Calculated distance to the site's neighbours, density of states near the Fermi level and change in volume per atom of point defects in crystals that contain vanadium

Consider 6 point defects in crystals that contain vanadium. For each of them, distance to the site's neighbours, density of states near the Fermi level and change in volume per atom were calculated with HSE06, using the unnamed code, and the results are collected in the table.

<table>
<tr><th>crystal</th><th>crystal structure</th><th>defect</th><th>mean distance to neighbours (Å)</th><th>DOS within 0.4 eV of the Fermi level (states/eV per atom)</th><th>change in volume (%)</th></tr>
<tr><td>V3Co</td><td>Pm-3n</td><td>Cu-doped, cell of 32 atoms</td><td>2.605</td><td>0.6</td><td>0.652</td></tr>
<tr><td>V3Si</td><td>Pm-3n</td><td>As-doped, cell of 32 atoms</td><td>2.632</td><td>0.9</td><td>0.226</td></tr>
<tr><td>V3Sn</td><td>Pm-3n</td><td>8.33% Mo</td><td>2.861</td><td>0.7</td><td>0.761</td></tr>
<tr><td>V</td><td>bcc</td><td>Pb-doped, cell of 54 atoms</td><td>2.785</td><td>1.1</td><td>1.403</td></tr>
<tr><td>TaV2</td><td>cubic Laves</td><td>12.5% Sc</td><td>3.071</td><td>1.0</td><td>2.179</td></tr>
<tr><td>VRh</td><td>P4/mmm</td><td>Mn-doped, cell of 32 atoms</td><td>2.572</td><td>0.6</td><td>-0.222</td></tr>
</table>

If the rows are compared pairwise, the one with the larger change in volume per atom usually also has the larger distance to the site's neighbours. Cu-doped V3Co runs against this trend. Its change in volume per atom is larger than that of As-doped V3Si (0.652 % against 0.226 %), yet its distance to the site's neighbours is smaller (2.605 Å against 2.632 Å). Reading down the column, TaV2 with 12.5% Sc has the largest distance to the site's neighbours, 3.071 Å, and Mn-doped VRh the smallest, 2.572 Å.